### Calculated maximum shift of a host atom and maximum atomic spin moment of point defects in crystals that contain chlorine

A table of 12 point defects in crystals that contain chlorine is given below, with the maximum shift of a host atom and maximum atomic spin moment of each. These quantities were computed with PBE, and GPAW was used for the calculations.

\begin{tabular}{lrrrr}
\hline
crystal & crystal structure & defect & max. shift of a host atom (Å) & max. spin moment of an atom (μB) \\
\hline
NaAgCl2 & P2/m & Ag vacancy (site 2 of 2), cell of 23 atoms & 0.4 & 0.229 \\
Rb2CaSnCl6 & R3 & Cl vacancy (site 1 of 2), cell of 29 atoms & 0.9 & 0.224 \\
LiCl & rock salt & Cl vacancy, cell of 53 atoms & 0.0 & 0.014 \\
Li2BrCl & P4/mmm & H interstitial, cell of 33 atoms & 0.4 & 0.218 \\
BaClF & P4/nmm & Cl vacancy, cell of 23 atoms & 0.0 & 0.015 \\
BaCl2 & Pnma & Cl vacancy (12-fold site), cell of 23 atoms & 0.2 & 0.022 \\
Rb3Mn2Cl7 & I4/mmm & Mn interstitial, cell of 25 atoms & 1.2 & 4.264 \\
CsK3Cl4 & Pm-3m & Cl vacancy (next to 6 K), cell of 31 atoms & 0.1 & 0.006 \\
K2NaCl3 & P-3m1 & K vacancy, cell of 23 atoms & 0.1 & 0.054 \\
KNaCl2 & R-3m & K vacancy, cell of 27 atoms & 0.1 & 0.057 \\
Li2ReCl6 & – & Li vacancy, sheet, cell of 35 atoms & 0.1 & 2.206 \\
Cs2PdCl4 & P4/mmm & Pd vacancy, cell of 27 atoms & 0.4 & 0.231 \\
\hline
\end{tabular}

As a rule, crystals with a larger maximum shift of a host atom are seen to have a larger maximum atomic spin moment as well, although there are exceptions. An exception to this tendency is formed by the H interstitial in Li2BrCl and the Li vacancy in Li2ReCl6. The maximum shift of a host atom of the H interstitial in Li2BrCl is larger (0.4 Å against 0.1 Å), yet its maximum atomic spin moment (0.218 μB) is smaller than that of the Li vacancy in Li2ReCl6 (2.206 μB). Another exception is seen when the Cl vacancy in Rb2CaSnCl6 is compared with the Pd vacancy in Cs2PdCl4. Although the maximum shift of a host atom of the Cl vacancy in Rb2CaSnCl6 is larger (0.9 Å versus 0.4 Å), the maximum atomic spin moment of the Cl vacancy in Rb2CaSnCl6 is smaller, with 0.224 μB against 0.231 μB. The largest maximum atomic spin moment in the table is found for the Mn interstitial in Rb3Mn2Cl7 (4.264 μB), and the smallest maximum atomic spin moment for the Cl vacancy in CsK3Cl4 (0.006 μB).